The table lists the Poisson's ratio and shear modulus of 9 crystals of space group P-43m, calculated with PBEsol in VASP. The column of mean atomic mass follows from the chemical formula and was not calculated.

```
crystal,Poisson's ratio,mean atomic mass (u),shear modulus (GPa)
B4AsP3,0.14,26.4,153.10
B4SbP3,0.16,32.2,132.05
Si4Ge3Sn,0.23,56.1,50.37
Li4Mg4As3P,0.20,31.7,38.76
Zn3HgS4,0.33,65.6,27.51
MgCd3Te4,0.35,109.0,13.17
In4Sb3N,0.42,104.8,8.50
Rb4SnS4,0.29,65.4,8.03
Hg3PbTe4,0.44,164.9,4.59
```

A higher mean atomic mass is, for the most part, accompanied by a higher Poisson's ratio. B4SbP3 and Li4Mg4As3P depart from this pattern. The mean atomic mass is higher for B4SbP3 (32.2 u) than for Li4Mg4As3P (31.7 u), yet the Poisson's ratio of B4SbP3, at 0.16, is lower than the 0.20 found for Li4Mg4As3P. The 3 crystals that contain phosphorus have a mean Poisson's ratio of 0.17, the others one of 0.34. Of the crystals in the table, Hg3PbTe4 has the highest Poisson's ratio, 0.44, and B4AsP3 the lowest Poisson's ratio, 0.14.